**Table of effective electron mass, mean nearest-neighbour distance and density for crystals that contain arsenic**

The effective electron mass, mean nearest-neighbour distance and density in this table come from r2SCAN calculations in the unnamed plane-wave code and cover 15 crystals that contain arsenic. Mean atomic masses are not from the calculations but from the formulas.

```
crystal             electron mass (mₑ)  mean nearest-neighbour distance (Å)  mean atomic mass (u)  density (g/cm³)
CaInAsSe (R3m)                    0.07                                 2.71                  77.2              4.0
Mg3Cd3As4 (P-43m)                 0.05                                 2.69                  71.0              4.8
SrZn2AsP (P4mm)                   0.21                                 2.57                  64.9              4.5
CdSnAsP (Cc)                      0.03                                 2.56                  84.3              5.2
AlGaSbAs (Cm)                     0.07                                 2.51                  73.3              4.7
Sc2AlGa3As6 (P31m)                0.10                                 2.48                  64.6              4.3
Zn2GeSnAs4 (I-4)                  0.03                                 2.47                  77.7              5.4
Al7Sb2As2P3 (R3m)                 0.34                                 2.45                  48.2              3.4
Ga4SbAs2P (Cm)                    0.06                                 2.43                  72.7              5.1
Ga6Sb2AsP3 (Pm)                   0.08                                 2.42                  69.1              4.9
Ga6SbAs2P3 (Pm)                   0.09                                 2.40                  65.2              4.8
Al2AsP (P2_1/m)                   0.22                                 2.37                  40.0              3.0
Al3GaAs2P2 (P-1)                  0.26                                 2.37                  45.3              3.4
Al2InB3SbAs5 (Cm)                 0.13                                 2.21                  58.1              4.9
LuAsO4 (I4_1/amd)                 0.43                                 1.78                  52.3              6.9
```

Crystals with a larger effective electron mass mostly have a lower mean atomic mass, though not in every case. LuAsO4 does not fit the trend. Compared with Al2AsP, its effective electron mass is larger (0.43 mₑ against 0.22 mₑ), while its mean atomic mass is higher (52.3 u against 40.0 u). CaInAsSe and Mg3Cd3As4 likewise do not fit. Of the two, CaInAsSe has the larger effective electron mass, 0.07 mₑ as opposed to 0.05 mₑ, yet I get a mean atomic mass of 77.2 u for CaInAsSe, which is higher than the 71.0 u of Mg3Cd3As4.